The following 10 crystals of four elements were calculated with PET-OMAD-S in UPET, and the table gives their elastic constant C13, Young's modulus and bulk modulus.

```
crystal      structure  C13 (GPa)  Young's modulus (GPa)  bulk modulus (GPa)
Zr2HfTiN4        P-6m2        125                 360.37              243.35
Zr2Si4Ge3C3       P3m1         97                  75.62              106.18
YScIn2N4          R-3m         95                 228.67              175.87
Ga4SbAsP2        I-42m         48                  98.41               66.12
Al2InSbAs2       I-4m2         44                  74.13               56.56
MgCd5Se3S3        P3m1         40                  41.45               54.40
Zn4TeSeS2          R3m         36                  74.91               63.10
Al2InAs2P         P3m1         35                  85.85               65.49
Ga4InSb3As2        R3m         29                  65.73               50.67
CaMg2BiP          P3m1         26                  69.52               44.86
```

In this table the elastic constant C13 is highest for Zr2HfTiN4 and lowest for CaMg2BiP, with values of 125 GPa and 26 GPa. Crystals with a higher elastic constant C13 tend to have a higher bulk modulus as well, though not in every case. Al2InSbAs2 and Al2InAs2P do not follow this tendency. Al2InSbAs2 has the higher elastic constant C13 (44 GPa against 35 GPa), but its bulk modulus (56.56 GPa) is lower than that of Al2InAs2P (65.49 GPa). Averaged over the 4 crystals that contain arsenic, the elastic constant C13 is 39 GPa, against 70 GPa for the remaining crystals.